### Computed density and volume per atom across crystals that contain molybdenum

Calculations with CHGNet 0.3.0 in the chgnet package provided the density and volume per atom of 17 crystals that contain molybdenum, which are summarized in the table below. The mean atomic mass requires no calculation of the crystal. It is obtained from the formula alone. These calculations say nothing about whether all of the crystals can be made, and some of them have so far been described only on paper.

| crystal | structure | density (g/cm³) | mean atomic mass (u) | volume per atom (Å³) |
|---|---|---|---|---|
| Nb3MoN4 | P-6m2 | 8.39 | 53.84 | 10.654 |
| Rh3Mo | P6_3/mmc | 11.61 | 101.17 | 14.470 |
| W3Mo4 | Fmmm | 13.81 | 133.62 | 16.064 |
| WMo3O12 | Im-3m | 4.83 | 41.48 | 14.274 |
| Li2MoSnO6 | R3 | 4.56 | 32.45 | 11.812 |
| HfMoPb3O7 | I4mm | 9.22 | 84.00 | 15.129 |
| MoN | NiAs type | 8.95 | 54.98 | 10.196 |
| ZrMoP | P-62m | 7.48 | 72.72 | 16.151 |
| TiMoN2 | P-6m2 | 7.16 | 42.96 | 9.964 |
| NbMoC2 | Pmm2 | 7.98 | 53.22 | 11.079 |
| W3Mo5N8 | P-3m1 | 11.51 | 71.46 | 10.310 |
| TaW3Mo2 | Cm | 15.63 | 154.06 | 16.364 |
| W4MoN5 | Cm | 14.43 | 90.13 | 10.369 |
| NbMoSi2Ge2 | F222 | 7.18 | 65.05 | 15.053 |
| MgMoF6 | R-3 | 3.34 | 29.28 | 14.542 |
| MoO3 | P4/nmm | 3.99 | 35.99 | 14.981 |
| MoAs | I4_1md | 8.58 | 85.44 | 16.539 |

The density and the mean atomic mass tend to rise together: a higher density usually comes with a higher mean atomic mass. Not every pair follows the rule. For MoN the density is 8.95 g/cm³ and for ZrMoP it is 7.48 g/cm³, yet the mean atomic mass of MoN (54.98 u) is lower than that of ZrMoP (72.72 u). ZrMoP has the heavier atoms, yet it is less dense than MoN. The explanation is the volume per atom: 16.151 Å³ for ZrMoP and 10.196 Å³ for MoN. Dividing mass by volume, the larger volume of ZrMoP gives it the lower density. The same kind of deviation is seen between W3Mo5N8 and MoAs. The density of W3Mo5N8 is higher than that of MoAs (11.51 g/cm³ and 8.58 g/cm³), and yet the mean atomic mass of W3Mo5N8 is lower, at 71.46 u against 85.44 u. The heavier atoms of MoAs would by themselves make it denser than W3Mo5N8. However, its volume per atom of 16.539 Å³, compared with 10.310 Å³ for W3Mo5N8, is large enough that MoAs ends up less dense. Density is the ratio of mass to volume, so this accounts for the difference completely.